## A comparison of maximum atomic spin moment and formation energy across crystals of space group C2/m

For 15 crystals of space group C2/m, we collect here the maximum atomic spin moment and formation energy as obtained from rev-vdW-DF2 calculations carried out in VASP.

```
crystal   max. spin moment of an atom (μB)  formation energy (eV/atom)
NiPS3                                  1.0                       −0.35
CoNiI4                                 1.1                       −0.37
HfVSe4                                 1.2                       −0.97
MnBiO3                                 2.5                       −1.49
MnBiS3                                 2.6                       −0.47
MnAsSe3                                2.6                       −0.22
TiCrTe4                                2.7                       −0.42
MnBiSe3                                2.8                       −0.30
MnBiTe3                                2.9                       −0.09
Mn2CN2O2                               3.2                       −0.77
FeCl2                                  3.4                       −0.81
ScMnSe3                                3.5                       −0.82
FeC2N2O2                               3.5                       −0.37
MnI2                                   4.3                       −0.68
MnCdCl4                                4.4                       −1.19
```

In terms of maximum atomic spin moment, the table spans from NiPS3, at 1.0 μB, up to MnCdCl4, at 4.4 μB. The formation energy does not follow the maximum atomic spin moment in any recognizable way across these crystals.